Here we look at 18 crystals that contain chlorine. Their volume per atom, minimum optical phonon frequency and minimum direct gap, as listed below, are results of calculations with GFN1-xTB, performed in tblite. Only the mean atomic mass is not a calculated quantity here, as it follows from the formula.

```
crystal,volume per atom (Å³),min. optical phonon at Γ (cm⁻¹),mean atomic mass (u),minimum direct gap (eV)
CdAg6Cl8 (Fm-3m),22.46,21.4,69.5,2.094
CuAg3Br2Cl2 (R-3m),21.83,39.2,77.2,1.216
Cu3BrCl2 (Immm),17.75,67.1,56.9,1.478
Ag5AuCl6 (R3),27.72,27.2,79.1,2.080
CuAgCl2 (R3m),23.71,40.8,60.6,1.702
CuAg3Cl4 (P-43m),25.62,44.1,66.1,1.872
Cu5AuCl6 (R3),21.88,32.3,60.6,0.978
Ag3BrCl2 (Immm),22.85,29.4,79.1,2.142
Cu2BrCl (P3m1),22.62,22.1,60.6,1.825
Ag5Cl4F (I4/mmm),21.95,-51.1,70.0,1.912
Ag3Br2Cl (P-3m1),23.95,47.1,86.5,1.944
Ag2BrCl (P4/nmm),23.53,11.4,82.8,2.579
CuAg3Cl4 (R-3m),20.20,45.0,66.1,0.787
AgCl (wurtzite),27.68,30.2,71.7,2.659
Ag4Br3Cl (Pm-3m),24.37,19.4,88.3,3.081
ZnAg6Cl8 (Fm-3m),22.45,23.3,66.4,2.064
LiAg3Br2Cl2 (P4mm),22.39,-70.2,70.2,2.680
MgAg6Cl8 (Fm-3m),22.17,23.4,63.7,1.983
```

The minimum direct gap ranges from 0.787 eV for CuAg3Cl4 (R-3m) to 3.081 eV for Ag4Br3Cl. Broadly speaking, the minimum direct gap increases with the mean atomic mass in this set, so that a higher mean atomic mass generally means a larger minimum direct gap. The trend does not hold for CuAg3Br2Cl2 and MgAg6Cl8. Although the mean atomic mass of CuAg3Br2Cl2 is higher (77.2 u compared with 63.7 u), its minimum direct gap of 1.216 eV is smaller than the 1.983 eV of MgAg6Cl8. Although CuAg3Cl4 (R-3m) and ZnAg6Cl8 have almost equal mean atomic mass, 66.1 u and 66.4 u, their values of minimum direct gap are clearly different, 0.787 eV and 2.064 eV. It is customary to report imaginary phonon frequencies as negative values, and the table follows that practice. A negative frequency therefore shows that the structure is not stable in this form.